The density of states near the Fermi level, distance to the site's neighbours and change in volume per atom given here for 11 point defects in crystals that contain germanium came from PBE calculations run in the unnamed plane-wave code.

```
crystal      crystal structure                                           defect  DOS within 0.4 eV of the Fermi level (states/eV per atom)  mean distance to neighbours (Å)  change in volume (%)
Ge7Sn                     Amm2                       Tl-doped, cell of 32 atoms                                                      0.138                             2.64                 0.314
Zr4Co7Ge6                Im-3m                       Ta-doped, cell of 34 atoms                                                      0.578                             2.77                −0.768
LaIrGe3                   I4mm                                         6.67% Ga                                                      0.326                             2.63                −0.017
Ni6Pt2Si7Ge                 Pm                                         16.7% Al                                                      0.357                             2.71                 5.622
Ge2Sn2C                     Cm                                         8.33% In                                                      0.162                             2.32                −0.525
Ta2SiGe                   Imm2                       Sb-doped, cell of 32 atoms                                                      0.435                             2.96                 1.744
Si2Ge5Sn                  P3m1                       As-doped, cell of 32 atoms                                                      0.133                             2.54                −0.895
GeSn                      Fmmm  4.17% Zn, +3% biaxial strain in the (001) plane                                                      0.503                             2.86                 0.087
Sc5Ta5Ge6                   Pm                                         16.7% Bi                                                      0.710                             2.98                 3.876
WGe                      P2_13                                          12.5% P                                                      0.602                             2.84                −1.069
Ti3TaSi3Ge                Pmm2                       Nb-doped, cell of 32 atoms                                                      0.588                             2.86                 0.548
```

A higher density of states near the Fermi level tended to go with a larger distance to the site's neighbours in this table. WGe with 12.5% P and Sb-doped Ta2SiGe did not fit this. The density of states near the Fermi level of WGe with 12.5% P was higher (0.602 states/eV per atom against 0.435 states/eV per atom), but its distance to the site's neighbours, 2.84 Å, was smaller than the 2.96 Å of Sb-doped Ta2SiGe.

Averaged over the 4 crystals that contain tin, the density of states near the Fermi level was 0.234 states/eV per atom. For the remaining crystals the mean was 0.514 states/eV per atom. Of all entries, Sc5Ta5Ge6 with 16.7% Bi had the highest density of states near the Fermi level, at 0.710 states/eV per atom, and As-doped Si2Ge5Sn the lowest, at 0.133 states/eV per atom.